**Table of bulk modulus, mean nearest-neighbour distance and shear modulus for crystals that contain phosphorus**

The table below gives the bulk modulus, mean nearest-neighbour distance and shear modulus of 14 crystals that contain phosphorus, calculated with SevenNet-l3i5 in SevenNet.

| crystal | bulk modulus (GPa) | mean nearest-neighbour distance (Å) | shear modulus (GPa) |
|---|---|---|---|
| MgZnPI (Pm) | 29 | 2.49 | 12.38 |
| Rb2KTi3P3Br6 (P-62m) | 36 | 2.68 | 9.71 |
| Ga4SbP3 (Amm2) | 61 | 2.42 | 33.54 |
| CdAuP3 (C2/m) | 63 | 2.33 | 13.44 |
| Y4PTe3 (Pm-3m) | 65 | 3.03 | 23.41 |
| Mg3Si2GeP6 (C2) | 67 | 2.34 | 22.95 |
| Ti2PBr (P-6m2) | 74 | 2.54 | 77.66 |
| Be2Si2As3P (Pm) | 79 | 2.27 | 37.74 |
| Al4AsP3 (P-4m2) | 83 | 2.39 | 39.09 |
| GaAlP2 (P4/mmm) | 93 | 2.54 | 43.94 |
| Y2VPO8 (I-4m2) | 128 | 1.76 | 48.48 |
| Nb6AsP5 (Imm2) | 182 | 2.56 | 97.80 |
| Nb4AsP3 (C2) | 188 | 2.55 | 96.67 |
| W3PN2 (P-62c) | 351 | 2.26 | 116.57 |

Judged from this table, bulk modulus and mean nearest-neighbour distance are not related in any obvious manner. The mean nearest-neighbour distance ranges from 1.76 Å for Y2VPO8 to 3.03 Å for Y4PTe3.